The table lists density, Poisson's ratio and Young's modulus for 9 crystals of space group I4/mmm that contain nickel, all calculated with MACE-MPA-0 in MACE.

| crystal | density (g/cm³) | Poisson's ratio | Young's modulus (GPa) |
|---|---|---|---|
| NiCuIr2 | 16.17 | 0.33 | 257.1 |
| Ni2PdSi6 | 5.01 | 0.41 | 84.1 |
| LiNi8 | 8.01 | 0.30 | 197.2 |
| Co3Ni | 8.93 | 0.27 | 293.5 |
| AlNi12SiGe2 | 8.37 | 0.31 | 210.3 |
| Al2CoNi2 | 6.60 | 0.30 | 197.3 |
| MnAl2Ni3 | 6.47 | 0.35 | 143.3 |
| Co4Ni3 | 8.93 | 0.28 | 277.9 |
| Fe3Ni4Pt | 10.33 | 0.30 | 250.3 |

As a rule, a higher density goes with a higher Young's modulus in this table. NiCuIr2 runs against this: its density is higher than that of Co3Ni (16.17 g/cm³ against 8.93 g/cm³), yet its Young's modulus, 257.1 GPa, is lower than the 293.5 GPa of Co3Ni. Looking at the density alone, the range runs from 5.01 g/cm³ for Ni2PdSi6 to 16.17 g/cm³ for NiCuIr2.